Computed Fermi velocity and density of states near the Fermi level across crystals of space group R-3m

For 12 crystals of space group R-3m, the Fermi velocity and density of states near the Fermi level were calculated with LDA using SIESTA, and the results are given below. The crystal structures were relaxed beforehand with a different method, PBEsol. Values of mean atomic mass follow from each formula and are not outputs of the calculations.

| crystal | mean Fermi velocity (×10⁵ m/s) | DOS within 0.2 eV of the Fermi level (states/eV per atom) | mean atomic mass (u) |
|---|---|---|---|
| TaSiC2 | 6.7 | 0.263 | 58.26 |
| Zn2TeSe | 6.4 | 0.282 | 84.33 |
| Ti2CN | 6.1 | 0.324 | 30.44 |
| Cu2PF | 5.9 | 0.313 | 44.27 |
| ZrTiC2 | 5.4 | 0.154 | 40.78 |
| TaVC2 | 5.0 | 0.405 | 63.98 |
| Al3Co | 4.8 | 0.547 | 34.97 |
| Zr2AlN | 4.5 | 0.363 | 55.86 |
| LiTiO2 | 3.9 | 0.395 | 21.70 |
| CoNiRu2 | 3.4 | 1.343 | 79.94 |
| NiCuRu2 | 3.2 | 1.283 | 81.09 |
| Mn2PF | 2.8 | 0.819 | 39.96 |

In this table, the density of states near the Fermi level tends to fall as the Fermi velocity rises. Zn2TeSe has a higher Fermi velocity than ZrTiC2 (6.4 ×10⁵ m/s against 5.4 ×10⁵ m/s), yet its density of states near the Fermi level is higher: 0.282 states/eV per atom against 0.154 states/eV per atom. The highest Fermi velocity in the table belongs to TaSiC2 (6.7 ×10⁵ m/s), the lowest to Mn2PF (2.8 ×10⁵ m/s). A mean Fermi velocity of 5.8 ×10⁵ m/s holds for the 4 crystals that contain carbon, and a mean of 4.4 ×10⁵ m/s for all others.